## Crystals that contain chlorine: volume per atom and formation energy

Calculated values, PET-MAD-S 1.6+D3(BJ) in UPET: volume per atom and formation energy for 10 crystals that contain chlorine, one row per crystal. I took the mean atomic mass from the formula, not from the calculations.

| crystal | structure | volume per atom (Å³) | mean atomic mass (u) | formation energy (eV/atom) |
|---|---|---|---|---|
| Ba3CaCl8 | Pm-3m | 30.372 | 61 | -2.96 |
| LuYCl6 | C2 | 29.463 | 60 | -2.67 |
| Ti3Br5ClF6 | C2 | 24.110 | 46 | -2.59 |
| Sr2SeCl2 | Ibam | 34.419 | 65 | -2.52 |
| SrPbCl4 | P4/nmm | 27.215 | 73 | -2.04 |
| Li2BrCl | Fd-3m | 18.069 | 32 | -2.02 |
| Zr2Br5Cl3 | P1 | 30.593 | 69 | -1.95 |
| TiBr2Cl2 | P2 | 27.374 | 56 | -1.72 |
| Al2Se2BrCl | Pmm2 | 22.522 | 55 | -1.24 |
| HgICl | P-4m2 | 33.782 | 121 | -0.67 |

The formation energy does not follow the mean atomic mass in any obvious way here. Of all rows, HgICl shows the highest formation energy, at -0.67 eV/atom. The lowest formation energy belongs to Ba3CaCl8, at -2.96 eV/atom.